### Calculated minimum direct gap and bulk modulus of crystals that contain zinc

The following values of the minimum direct gap and bulk modulus refer to 17 crystals that contain zinc and were obtained from r2SCAN calculations performed with the unnamed plane-wave code. Unlike the other columns, the mean atomic mass is obtained from the formula alone and not from the calculations.

| crystal | minimum direct gap (eV) | bulk modulus (GPa) | mean atomic mass (u) |
|---|---|---|---|
| ZnCdSb4 (F222) | 0.301 | 36.4 | 111 |
| Zn2Cd3Hg3Se8 (Cmm2) | 0.485 | 54.1 | 106 |
| Zn3CdTe3Se (P3m1) | 0.701 | 48.6 | 96 |
| LaZnSbO (P4/nmm) | 0.203 | 66.0 | 86 |
| ZnCdAs4 (F222) | 1.259 | 49.0 | 80 |
| ZnAg2SiSe4 (I-4) | 1.401 | 57.9 | 78 |
| ZnSnAsP (Cc) | 0.760 | 67.7 | 72 |
| Cu2ZnSnS4 (I-42m) | 0.334 | 77.5 | 55 |
| Zn2SiSnP4 (I-4) | 1.769 | 82.4 | 50 |
| ZnCu2GeS4 (I-42m) | 0.774 | 83.3 | 49 |
| Zn3Si2GeP6 (C2) | 0.973 | 91.1 | 43 |
| Mg2ZnCdO4 (Pm) | 1.729 | 123.5 | 36 |
| CaZnO2 (P-6m2) | 1.762 | 114.7 | 34 |
| MgZnO2 (Pmn2_1) | 2.392 | 137.0 | 30 |
| MgZnO2 (Cmmm) | 2.596 | 126.1 | 30 |
| ZnAl2O4 (spinel) | 4.771 | 212.8 | 26 |
| Mg3ZnO4 (P2/m) | 3.680 | 172.9 | 25 |

- For most pairs of crystals in the table, the one with the higher bulk modulus has the lower mean atomic mass.
- An exception is Zn2Cd3Hg3Se8 compared with Zn3CdTe3Se: its bulk modulus is higher, 54.1 GPa against 48.6 GPa, yet its mean atomic mass, 106 u, is higher than the 96 u of Zn3CdTe3Se.
- At the upper end of the bulk modulus values stands ZnAl2O4, with 212.8 GPa. At the lower end stands ZnCdSb4, with 36.4 GPa.
- Of the crystals listed, 7 contain oxygen. Their bulk modulus averages 136.1 GPa, while the remaining crystals average 64.8 GPa.

Whether each of these crystals can actually be synthesized is not shown by such calculations. Some are known only as hypothetical structures.